# Project table of films that contain aluminium with density of states near the Fermi level and work function

Below are calculated density of states near the Fermi level and work function for 8 films that contain aluminium. The method throughout is r2SCAN, and the code is the unnamed code.

\begin{tabular}{lrrrr}
\hline
crystal & crystal structure & film & DOS within 0.2 eV of the Fermi level (states/eV per atom) & work function (eV) \\
\hline
Al3Ga3Cu3Ir(11-20) & – & 8 Å, Ga at the surface & 0.2 & 4.75 \\
Al4Cu3(100) & C2/m & 13.1 Å & 0.3 & 4.38 \\
MgAl2Cu(001) & Cmcm & 14.1 Å & 0.3 & 4.33 \\
Sr5Al3Ga2Ge5(11-20) & – & 11 Å, Ga at the surface & 0.4 & 3.78 \\
AlNi(110) & – & 12 Å, Al at the surface & 0.5 & 4.86 \\
TiAl2(100) & Cmmm & 3.9 Å & 0.7 & 4.23 \\
TaNbAl6(010) & C2/m & 3.8 Å & 0.7 & 4.29 \\
Mn3Al3Ir2(0001) & – & 8 Å, Al at the surface & 0.8 & 4.67 \\
\hline
\end{tabular}

No crystal in the table has a work function above that of AlNi(110) (4.86 eV) or below that of Sr5Al3Ga2Ge5(11-20) (3.78 eV). As far as this table goes, the density of states near the Fermi level and the work function are not related in any obvious way.